# Table of density and maximum atomic spin moment for crystals that contain oxygen

In this experiment 11 crystals that contain oxygen were calculated with PBEsol in GPAW 26.7.0, and their density and maximum atomic spin moment are set out below.

| crystal | structure | density (g/cm³) | max. spin moment of an atom (μB) |
|---|---|---|---|
| NiCO3 | R-3c | 4.51 | 1.542 |
| Ba3Fe2SO5 | P4/mmm | 5.97 | 3.225 |
| MnH4Cl2O2 | C2/m | 2.33 | 4.353 |
| Co2WGeO7 | Cm | 5.92 | 2.479 |
| Cr2FeCoO6 | R3 | 5.56 | 3.654 |
| Sr4Fe3MoO12 | P4/mmm | 5.82 | 3.179 |
| MgFe2O4 | I4_1/amd | 4.43 | 3.730 |
| MnO | Cmc2_1 | 4.83 | 3.940 |
| VO2 | fluorite | 5.27 | 1.091 |
| VSn3O8 | Immm | 6.41 | 0.948 |
| BaRu2PbO6 | P4_2/mcm | 8.63 | 1.025 |

Of the crystals in the table, BaRu2PbO6 has the highest density, at 8.63 g/cm³, and MnH4Cl2O2 the lowest, at 2.33 g/cm³. On the whole, the density is lower where the maximum atomic spin moment is larger. Ba3Fe2SO5 and VO2 do not fit the pattern. With 3.225 μB, Ba3Fe2SO5 has a larger maximum atomic spin moment than VO2 with 1.091 μB, yet the density of Ba3Fe2SO5 (5.97 g/cm³) is higher than that of VO2 (5.27 g/cm³).